Computed density, band gap and lattice parameter a for crystals with the wurtzite structure

Values for density, band gap and lattice parameter a of 8 crystals with the wurtzite structure come from PW91 calculations run in GPAW 26.7.0. The mean atomic mass column is taken from the formula, not calculated.

| crystal | mean atomic mass (u) | density (g/cm³) | band gap (eV) | a (Å) |
|---|---|---|---|---|
| HgO | 108.29 | 9.7 | 0.00 | 3.8090 |
| ZnTe | 96.49 | 5.5 | 1.12 | 4.3459 |
| GeSn | 95.67 | 5.3 | 0.00 | 4.3717 |
| AlSb | 74.37 | 4.1 | 0.97 | 4.3785 |
| AlAs | 50.95 | 3.6 | 1.69 | 4.0415 |
| GaN | 41.87 | 5.7 | 1.62 | 3.2512 |
| AlP | 28.98 | 2.3 | 1.97 | 3.8866 |
| AlN | 20.49 | 3.2 | 4.07 | 3.1323 |

A larger band gap usually goes with a lower mean atomic mass. ZnTe and GeSn go against this: ZnTe has the larger band gap (1.12 eV vs 0.00 eV), yet its mean atomic mass is higher (96.49 u vs 95.67 u). The band gap drops steadily down the group: AlN 4.07 eV, AlP 1.97 eV, AlAs 1.69 eV, AlSb 0.97 eV. Averaged over the 4 crystals that contain aluminium, the band gap is 2.17 eV, against 0.69 eV for the rest.

With PW91, calculated band gaps tend to come out below the measured values. PW91 usually gives volumes slightly larger than measured, and so densities slightly too low.